**Crystals of space group P6_3/mmc: formation energy and mean nearest-neighbour distance**

These are calculated values, not measured ones: formation energy and mean nearest-neighbour distance for 19 crystals of space group P6_3/mmc, computed with rev-vdW-DF2 using VASP 6.6.1. The mean atomic mass follows from the formula alone and was not computed.

| crystal | formation energy (eV/atom) | mean nearest-neighbour distance (Å) | mean atomic mass (u) |
|---|---|---|---|
| Zr2InN | -1.207 | 2.4808 | 77.8 |
| TaS2 | -1.195 | 2.4761 | 81.7 |
| Ti2InN | -1.192 | 2.3123 | 56.1 |
| Hf2InN | -1.137 | 2.4494 | 121.5 |
| MoS2 | -1.039 | 2.4092 | 53.4 |
| NbSe2 | -0.880 | 2.6151 | 83.6 |
| TiTe2 | -0.604 | 2.7911 | 101.0 |
| Ta2Al3Rh | -0.544 | 2.6165 | 91.0 |
| Ni2Si | -0.501 | 2.3269 | 48.5 |
| Ta2Al3Ni | -0.465 | 2.5768 | 83.6 |
| PbSe | -0.425 | 2.9819 | 143.1 |
| CuS | -0.299 | 2.1983 | 47.8 |
| VTe2 | -0.297 | 2.7029 | 102.0 |
| GaMo2C | -0.169 | 2.2732 | 68.4 |
| CuSe | -0.109 | 2.3763 | 71.3 |
| InAu2 | -0.090 | 2.8109 | 169.6 |
| FeTe2 | -0.041 | 2.6061 | 103.7 |
| GeS2 | -0.023 | 2.5156 | 45.6 |
| GeSe2 | 0.032 | 2.7094 | 76.9 |

There is a tendency for the mean nearest-neighbour distance to be larger where the mean atomic mass is higher. Hf2InN and GeSe2 go against this: the mean atomic mass of Hf2InN is higher (121.5 u against 76.9 u), yet its mean nearest-neighbour distance is smaller (2.4494 Å against 2.7094 Å). CuS sits at the low end with a mean nearest-neighbour distance of 2.1983 Å, and PbSe at the high end with 2.9819 Å. Replacing one element by the next one down its group changes the mean nearest-neighbour distance without a consistent direction: Ti2InN 2.3123 Å, Zr2InN 2.4808 Å, Hf2InN 2.4494 Å.